# Density, mean nearest-neighbour distance and formation energy of crystals of two elements from calculation

We report the density, mean nearest-neighbour distance and formation energy of 10 crystals of two elements. Each value was calculated with PET-MAD-S 1.6, as implemented in UPET.

```
crystal	structure	density (g/cm³)	mean nearest-neighbour distance (Å)	formation energy (eV/atom)
ZnPt	NiAs type	13.113	2.550	-0.40
TiMo2	I4/mmm	8.308	2.709	-0.18
RuP	Pnma	8.074	2.311	-0.63
Zn5Cd3	Pmm2	8.045	2.725	0.07
ThS2	Pnma	7.367	2.857	-2.38
BaC2	P6/mmm	7.214	2.109	1.15
Ge2C3	R3m	5.399	1.800	0.85
V5S4	I4/m	5.030	2.350	-1.04
Ti3Si2	P4/mbm	4.357	2.501	-0.82
BaSi2	P4_332	4.230	2.758	-0.44
```

No systematic trend connects the density with the formation energy in the table.